# A table of crystals that contain lithium with their formation energies

Here are 7 crystals that contain lithium together with their formation energies. These values are calculated, not measured: the method is PBE+U, and the program is VASP. One column is different: the mean atomic mass is simply taken from the formula of each crystal.

```
crystal            mean atomic mass (u)  formation energy (eV/atom)
LiCrPtF6 (P-31c)                  40.89                       -2.37
Li2Fe3WO8 (Cc)                    35.23                       -1.99
Ca2LiCo3O6 (Fmmm)                 29.99                       -1.96
LiCrCu2F7 (C2/c)                  29.00                       -2.36
LiTi2Cr6O13 (R-3)                 28.30                       -2.54
LiGaCoF6 (P321)                   27.73                       -2.82
LiScVO4 (Imma)                    23.83                       -3.00
```

Reading down the formation energy column, Ca2LiCo3O6 has the highest value at -1.96 eV/atom, and LiScVO4 has the lowest at -3.00 eV/atom. Comparing the columns, crystals with a higher formation energy mostly have a higher mean atomic mass as well. Compare Ca2LiCo3O6 and LiCrPtF6. Ca2LiCo3O6 has the higher formation energy, -1.96 eV/atom against -2.37 eV/atom. But its mean atomic mass, 29.99 u, is lower than the 40.89 u of LiCrPtF6. Compare LiCrPtF6 and LiCrCu2F7. Their formation energy is nearly the same (-2.37 eV/atom and -2.36 eV/atom), but their mean atomic mass differs clearly: 40.89 u against 29.00 u.